**Crystals that contain gallium compared by band gaps**

Calculations with r2SCAN+D3(BJ) in GPAW give the band gaps shown here. The set holds 6 crystals that contain gallium. The formula fixes the mean atomic mass. It is not an output of the calculations.

| crystal | structure | band gap (eV) | mean atomic mass (u) |
|---|---|---|---|
| GaAuSeS | Cm | 0.000 | 94.43 |
| AgGaS2 | P-6m2 | 0.000 | 60.43 |
| Ga2GePbTe2 | C2/m | 0.000 | 112.41 |
| GaInSbP | P3m1 | 0.390 | 84.32 |
| GaIn7Te4Se4 | Pm | 0.489 | 106.23 |
| Ga5In3Se6S2 | P3m1 | 1.230 | 76.94 |

A mean band gap of 0.703 eV holds for the 3 crystals that contain indium. The remaining crystals average 0.000 eV. Compare mean atomic mass with band gap. No clear pattern emerges in this table.